The table below lists density of states near the Fermi level and maximum atomic spin moment for 9 films with (100) faces, all calculated at the RPBE level with SIESTA. All structures come from an earlier relaxation with PBE.

```
crystal,crystal structure,film,DOS within 0.2 eV of the Fermi level (states/eV per atom),max. spin moment of an atom (μB)
MnFeCo5(100),–,"8 Å, Mn at the surface",1.10,3.89
FeCoNi(100),Imm2,6.2 Å,1.15,3.03
Fe2Co5(100),–,"8 Å, Fe at the surface",1.19,3.00
CaMnSi(100),P4/nmm,7.9 Å,0.58,2.76
Co2NiIr(100),–,"10 Å, Co at the surface",1.25,1.99
Co3Ni2PtIr2(100),–,"10 Å, Pt at the surface",1.32,1.86
Co3Ni2RhIr2(100),–,"10 Å, Rh at the surface",1.26,1.83
VWO4(100),Cmmm,13.3 Å,0.35,1.79
NbVO4(100),P-42_1m,4.7 Å,0.40,1.77
```

No clear connection between maximum atomic spin moment and density of states near the Fermi level appears in these results. Taking the 6 crystals that contain cobalt separately, their mean density of states near the Fermi level is 1.21 states/eV per atom, and that of the others 0.44 states/eV per atom. Among these crystals, Co3Ni2PtIr2(100) has the highest density of states near the Fermi level (1.32 states/eV per atom) and VWO4(100) the lowest (0.35 states/eV per atom).